Computed minimum direct gap and volume per atom of crystals that contain chlorine

All values in this table were calculated with rev-vdW-DF2, using Quantum ESPRESSO. It covers the minimum direct gap and volume per atom of 10 crystals that contain chlorine.

```
crystal       structure  minimum direct gap (eV)  volume per atom (Å³)
PbCl2         CdI2 type                     2.93                31.032
CdPtCl6            R-3m                     1.74                29.197
Ge3SnCl8          P-6m2                     2.24                28.607
Sr2Sn2As3Cl3         Cm                     0.65                28.014
CdPbCl4            P2/m                     3.53                27.983
GeSnCl4            C2/m                     2.52                27.712
Hg3Bi2S2Cl8        C2/m                     2.89                26.954
AuCl3            P2_1/c                     1.12                26.338
ZnGeCl6              C2                     2.22                23.216
AgCl               Cmcm                     1.87                20.101
```

No clear relation between the volume per atom and the minimum direct gap was found in this table. The minimum direct gap was largest for CdPbCl4 (3.53 eV) and smallest for Sr2Sn2As3Cl3 (0.65 eV). Sr2Sn2As3Cl3 (28.014 Å³) and CdPbCl4 (27.983 Å³) were nearly equal in volume per atom. The minimum direct gap, however, was 0.65 eV for Sr2Sn2As3Cl3 and 3.53 eV for CdPbCl4.